**Crystals of three elements: density, shear modulus and longitudinal speed of sound**

Each row of the table is one of 11 crystals of three elements. The columns give the density, shear modulus and longitudinal speed of sound. All entries were obtained with PET-OMat-S in UPET.

```
crystal    structure  density (g/cm³)  shear modulus (GPa)  longitudinal speed of sound (km/s)
Hf4CN           Cmmm             12.9                96.31                                 4.9
TaFeRu2      Heusler             12.4                87.78                                 5.3
Ni6MoSn         Pmm2              9.5                69.29                                 5.5
TiNbCo4       P4_122              8.4               104.55                                 6.3
Mn2Fe5Co        C2/m              8.2                83.07                                 5.6
NiCuSn8         C222              7.4                17.47                                 3.0
Al3Fe4Ni        Cmmm              6.5                52.49                                 5.5
Ti3Al3Ru2       Pmm2              5.9                52.83                                 6.0
Na2NiCl4        Pbam              2.7                14.15                                 4.2
ScAlP2           R3m              2.4                16.68                                 6.2
ScAlP2          P3m1              2.4                15.01                                 6.1
```

No crystal in the table exceeds the shear modulus of TiNbCo4, which is 104.55 GPa. None falls below that of Na2NiCl4, which is 14.15 GPa. Crystals with a higher shear modulus mostly have a higher density as well. An exception appears with TiNbCo4 and TaFeRu2. With 104.55 GPa, TiNbCo4 has the higher shear modulus, while TaFeRu2 has 87.78 GPa. The density of TiNbCo4, 8.4 g/cm³, is lower than the 12.4 g/cm³ of TaFeRu2.